Below are density and birefringence for 13 crystals that contain fluorine. All values come from r2SCAN calculations run in the unnamed plane-wave code. Some of these crystals exist only on paper. Calculations like these cannot tell whether each of them can be made.

| crystal | structure | density (g/cm³) | birefringence, extraordinary less ordinary index |
|---|---|---|---|
| PbClF | P4/nmm | 7.1 | -0.127 |
| Sr2Li2SeSF2 | P4mm | 3.8 | -0.097 |
| RbBe2BO3F2 | R32 | 3.0 | -0.071 |
| Li2ClF | P4/mmm | 2.2 | -0.035 |
| BaF2 | P-62m | 5.5 | -0.013 |
| PaNa3F8 | I4/mmm | 4.7 | -0.011 |
| La2HSeSF | P-6m2 | 5.7 | -0.006 |
| Li4ClF3 | Pm-3m | 2.4 | 0.000 |
| H4NF | P6_3mc | 1.0 | 0.001 |
| RbSbF6 | R-3 | 4.1 | 0.012 |
| InF3 | R-3c | 4.8 | 0.016 |
| ZnF2 | rutile | 5.0 | 0.032 |
| BaTiF6 | R-3m | 4.3 | 0.043 |

Compared crystal by crystal, birefringence and density follow no recognizable pattern. PbClF has the highest density in the table (7.1 g/cm³), and H4NF has the lowest density (1.0 g/cm³). A mean density of 2.8 g/cm³ holds for the 3 crystals that contain lithium. The rest average 4.5 g/cm³.